Below you will find 15 crystals of three elements with their elastic constant C33, elastic constant C44 and transverse speed of sound, all of them computed with MACE-MPA-0 in MACE.

```
crystal            C33 (GPa)  C44 (GPa)  transverse speed of sound (km/s)
Ti5C2N3 (R-3m)           505        208                               6.2
TaAlO4 (I4_1/amd)        390         41                               3.2
Ge5SnN8 (R-3m)           388        118                               4.4
WSiC2 (P-4m2)            324         74                               2.9
DyYN2 (P4/mmm)           316        123                               3.9
NiCu3Pt2 (P-3m1)         270         59                               2.3
LuYO3 (P-3m1)            192         87                               2.6
InBP2 (P3m1)             182         22                               2.3
Ca3TiO5 (I4/mcm)         168         29                               3.4
GdGaO3 (R3c)             113         58                               2.8
Ag3Au3Sn2 (P-6m2)         96         15                               1.0
CsCrS2 (R-3m)             93         30                               2.6
Al2BiAs (P-4m2)           80         27                               2.0
In4As3P (I-42m)           75         33                               2.1
BaIrGe (P4/nmm)           28          6                               1.5
```

Looking down the columns, the crystals with the higher transverse speed of sound usually also have the higher elastic constant C33. GdGaO3 and NiCu3Pt2 go against this. The transverse speed of sound of GdGaO3 is higher (2.8 km/s against 2.3 km/s), but its elastic constant C33 is lower than that of NiCu3Pt2 (113 GPa against 270 GPa). Taking the 3 crystals that contain nitrogen on their own, their transverse speed of sound averages 4.8 km/s, against 2.4 km/s for the rest.